This table collects calculated values for 16 crystals of space group I-4m2. The properties shown are effective electron mass and mean nearest-neighbour distance, and every value comes from PBEsol calculations in the unnamed code.

```
crystal      electron mass (mₑ)  mean nearest-neighbour distance (Å)
Mg5TeSe4                  0.188                               2.5983
LuScV2O8                  1.065                               1.7840
Lu2VAsO8                  2.103                               1.7913
LuScNb2O8                 1.028                               1.8910
AlGa4As3P2                0.077                               2.4019
HfSi4C5                   0.291                               1.9232
Al2CuAsS2                 0.256                               2.3141
Y2CuPSe2                  1.095                               2.5671
Al2CuAsTe2                0.149                               2.5062
Al5GaIn2As8               0.088                               2.4830
YSc2Ga2N5                 0.809                               2.0499
Al2CuAsSe2                0.134                               2.4112
Ti2SiGeO8                 3.787                               1.7327
Sc2SeS2                   0.254                               2.4985
Hf2SiSnO8                 0.535                               1.8391
Cd5TeSe4                  0.043                               2.6563
```

As a rule, crystals with a larger mean nearest-neighbour distance have a smaller effective electron mass, though the rule does not hold in every case. One exception is given by Y2CuPSe2 and Al2CuAsS2, with values of mean nearest-neighbour distance of 2.5671 Å and 2.3141 Å and values of effective electron mass of 1.095 mₑ and 0.256 mₑ. Here the crystal with the larger mean nearest-neighbour distance, Y2CuPSe2, has the larger effective electron mass. The 5 crystals that contain oxygen have a mean effective electron mass of 1.704 mₑ, while the rest have a mean of 0.308 mₑ.